For 18 crystals that contain tin I calculated the maximum zone-centre phonon frequency without LO shift and volume per atom with PBEsol, using VASP 6.6.1, and collected the results below.

```
crystal	structure	max. phonon at Γ, no LO shift (cm⁻¹)	volume per atom (Å³)
TiSnPb2O6	I4mm	780	12.936
SrSnO3	Imma	729	13.294
CaLiSn2	F-43m	236	25.352
Mg2GeSnO6	R3	650	10.372
CdSn3Te4	P-43m	121	41.975
Ca2TiSnO6	Fm-3m	870	12.189
ZrSnPb2O6	Amm2	719	14.066
Hg3Sn	C2/m	136	24.363
HfSnS4	P2_1/m	334	20.254
GeSnTeSe	Pmm2	159	27.499
AgSn	I4_1/amd	132	20.921
Cs2GeSnI6	P4/m	125	42.870
BaSrSn2Se6	Imm2	203	28.471
HfSnO4	Pnc2	753	11.997
CuAgSn	I4/mmm	182	17.840
Cd3SnTe4	P4/mmm	129	27.928
Si5Sn	Imm2	496	22.075
ZrSnS4	Cmmm	383	22.816
```

There is a rough inverse trend. A higher maximum zone-centre phonon frequency without LO shift usually comes with a smaller volume per atom. CaLiSn2 and AgSn go against this. CaLiSn2 has the higher maximum zone-centre phonon frequency without LO shift of the two (236 cm⁻¹ against 132 cm⁻¹), yet its volume per atom is larger: 25.352 Å³ against 20.921 Å³. A further exception: ZrSnS4 has a higher maximum zone-centre phonon frequency without LO shift than CuAgSn (383 cm⁻¹ and 182 cm⁻¹), and still its volume per atom of 22.816 Å³ is larger than the 17.840 Å³ of CuAgSn. The largest volume per atom belongs to Cs2GeSnI6 (42.870 Å³), the smallest to Mg2GeSnO6 (10.372 Å³).

Whether all of these crystals can be made is not something these calculations show. A few exist only on paper.